For 11 crystals of three elements, the elastic constant C12 and shear modulus were calculated with PBEsol. The calculations were performed with the unnamed plane-wave code, and the results are collected in the table.

<table>
<tr><th>crystal</th><th>structure</th><th>C12 (GPa)</th><th>shear modulus (GPa)</th></tr>
<tr><td>MnFeNi</td><td>P3m1</td><td>196.4</td><td>146.36</td></tr>
<tr><td>NbNi2Rh</td><td>P4/mmm</td><td>204.2</td><td>121.31</td></tr>
<tr><td>Nb2AlN</td><td>P6_3/mmc</td><td>136.4</td><td>118.48</td></tr>
<tr><td>LiNbO3</td><td>R-3c</td><td>71.1</td><td>94.97</td></tr>
<tr><td>Zr6ZnSb2</td><td>P-62m</td><td>84.5</td><td>64.92</td></tr>
<tr><td>MgZnO2</td><td>P3m1</td><td>112.1</td><td>43.11</td></tr>
<tr><td>TaNbAg2</td><td>P4/mmm</td><td>82.8</td><td>39.97</td></tr>
<tr><td>Si3Ge2Sn3</td><td>R3m</td><td>40.5</td><td>36.98</td></tr>
<tr><td>LaPtSb</td><td>P-6m2</td><td>135.6</td><td>32.13</td></tr>
<tr><td>Zn5Cd2Te7</td><td>R3m</td><td>34.5</td><td>20.00</td></tr>
<tr><td>Cu2PS4</td><td>I-42m</td><td>33.4</td><td>16.41</td></tr>
</table>

Where the elastic constant C12 is higher, the shear modulus is mostly higher too. This trend is not followed by LaPtSb and LiNbO3. For LaPtSb, the elastic constant C12 is 135.6 GPa and the shear modulus is 32.13 GPa, while for LiNbO3 they are 71.1 GPa and 94.97 GPa. Thus the elastic constant C12 of LaPtSb is higher, but its shear modulus is lower. Of the crystals listed, MnFeNi has the highest shear modulus (146.36 GPa) and Cu2PS4 the lowest shear modulus (16.41 GPa).